Collected below are the band gaps of 6 crystals of space group P2_1/c, obtained from LDA calculations carried out with VASP 6.6.1. The crystal structures had been relaxed beforehand with PBE+D3(BJ). Unlike the other columns, the mean atomic mass requires no calculation, since it is fixed by the formula. Calculations with LDA tend to give band gaps smaller than the measured ones.

| crystal | band gap (eV) | mean atomic mass (u) |
|---|---|---|
| As2O3 | 3.65 | 39.57 |
| NaNbCl6 | 2.13 | 41.07 |
| TaCl5 | 2.58 | 59.70 |
| CuTe2Cl | 0.48 | 88.55 |
| CuTe2I | 0.69 | 111.41 |
| BiSe | 0.00 | 143.98 |

The band gap ranges from 0.00 eV for BiSe to 3.65 eV for As2O3. Where the mean atomic mass is higher, the band gap is usually smaller. Counter to this trend, the mean atomic mass of TaCl5 (59.70 u) is higher than that of NaNbCl6 (41.07 u), and yet the band gap of TaCl5 (2.58 eV) is larger than that of NaNbCl6 (2.13 eV).